### Table of interlayer binding energy, layer spacing and minimum direct gap for sheets that contain selenium

Listed are 7 sheets that contain selenium with their interlayer binding energy, layer spacing and minimum direct gap, each calculated with rev-vdW-DF2 in VASP 6.6.1.

| crystal | form | binding energy of the two layers (J/m²) | layer spacing (Å) | minimum direct gap (eV) |
|---|---|---|---|---|
| PbSe | turned 180°, Pb over a hollow | 0.2991 | 4.38 | 0.61 |
| WSe2 | parallel, Se over a hollow | 0.3537 | 6.56 | 1.56 |
| GaSe | parallel, Se over Ga | 0.2467 | 8.00 | 1.41 |
| Ga2TeSe | turned 180°, Te over a hollow | 0.2508 | 8.16 | 0.85 |
| BiSbSe3 | parallel, Se over Sb | 0.2871 | 9.89 | 0.51 |
| Bi2Te2Se | parallel, Te over Te | 0.3447 | 10.04 | 0.55 |
| Ge2BiSbSe5 | parallel, Se over Sb | 0.2871 | 16.47 | 0.41 |

As a tendency, crystals whose layer spacing is larger have a smaller minimum direct gap. The tendency does not hold for GaSe and PbSe: the layer spacing of GaSe is larger (8.00 Å against 4.38 Å), but its minimum direct gap, 1.41 eV, is larger than that of PbSe, 0.61 eV. In the table, the largest layer spacing belongs to Ge2BiSbSe5 (16.47 Å) and the smallest layer spacing to PbSe (4.38 Å).